Maximum gap near the Fermi level and defect formation energy computed for a set of point defects in crystals that contain aluminium

Below are the calculated maximum gap near the Fermi level and defect formation energy of 14 point defects in crystals that contain aluminium. The calculations used PBE as implemented in Quantum ESPRESSO 7.5.

\begin{tabular}{lrrrr}
\hline
crystal & crystal structure & defect & max. gap near the Fermi level (eV) & defect formation energy (eV) \\
\hline
Sc3AlN4 & C2/m & Al-on-Sc antisite (site 1 of 2), cell of 32 atoms & 0.519 & 1.78 \\
AlGaIn2O6 & P-6m2 & Ga-on-In antisite, cell of 30 atoms & 1.534 & -0.28 \\
AlGa2As3 & Imm2 & Al-on-Ga antisite, cell of 30 atoms & 0.719 & -0.28 \\
InAlN2 & P3m1 & Al-on-In antisite, cell of 36 atoms & 1.041 & -3.20 \\
AlGaIn2N4 & P3m1 & In-on-Ga antisite, cell of 32 atoms & 0.419 & 1.09 \\
Al4C3 & R-3m & Al vacancy (1-fold site), cell of 27 atoms & 1.650 & 4.19 \\
Al2GaInN4 & P-42m & Ga vacancy, cell of 31 atoms & 1.097 & 6.60 \\
Al3GaO6 & R3 & Ga-on-Al antisite (site 1 of 3), cell of 40 atoms & 4.378 & 3.05 \\
AlInO3 & R32 & Al-on-In antisite, cell of 40 atoms & 2.303 & -3.28 \\
GaAlP2 & R3m & Al-on-Ga antisite, cell of 28 atoms & 1.634 & -0.41 \\
Al7GaP2N6 & Cm & Al interstitial, cell of 33 atoms & 0.334 & 2.93 \\
Al2Ga3P5 & R3m & Ga interstitial, cell of 31 atoms & 1.070 & 3.57 \\
Al5Ga3As8 & P3m1 & O interstitial, cell of 49 atoms & 0.862 & -1.43 \\
AlInAs2 & P-4m2 & As vacancy, +2\% biaxial strain in the (001) plane, cell of 31 atoms & 0.861 & 3.08 \\
\hline
\end{tabular}

No clear connection between maximum gap near the Fermi level and defect formation energy can be seen among these crystals. For the O interstitial in Al5Ga3As8 and the As vacancy in AlInAs2, the maximum gap near the Fermi level is nearly equal (0.862 eV against 0.861 eV), whereas the defect formation energy differs markedly (−1.43 eV against 3.08 eV). Averaged over the 3 crystals that contain oxygen, the maximum gap near the Fermi level is 2.738 eV, while the remaining crystals average 0.928 eV.